# A table of mean nearest-neighbour distance and formation energy for crystals that contain platinum

For 15 crystals that contain platinum we calculated the mean nearest-neighbour distance and formation energy with PET-OMat-S, using UPET 0.3.1, and the results are collected in the table below.

```
crystal,mean nearest-neighbour distance (Å),formation energy (eV/atom)
Zr2Ti2CoPt (C2/m),2.7039,-0.552
Ti2VPt (Heusler),2.7017,-0.514
GaInPt (half-Heusler),2.7167,-0.480
MnAl2Pt4Ru (R-3m),2.5812,-0.477
PdPt2Sn6 (P-3m1),2.8272,-0.425
PtGe2 (Pnnm),2.5417,-0.349
Pt2SeS (P4_2),2.3915,-0.315
MnPtGe (P6_3/mmc),2.6155,-0.305
PtSe (P4_2/m),2.4592,-0.294
Pt2B (Pnnm),2.1634,-0.256
PtAs (NiAs type),2.6452,-0.241
Pd5Pt3W4 (C2),2.7368,-0.206
PtBi2 (Pa-3),2.8263,-0.196
AlPtW6 (P-4m2),2.5747,-0.014
MnFe4CoPt2 (P-6m2),2.5337,0.018
```

At one end of the range sits MnFe4CoPt2, whose formation energy is 0.018 eV/atom, and at the other end sits Zr2Ti2CoPt, with −0.552 eV/atom. Within this table, the formation energy and the mean nearest-neighbour distance show no clear relation to each other.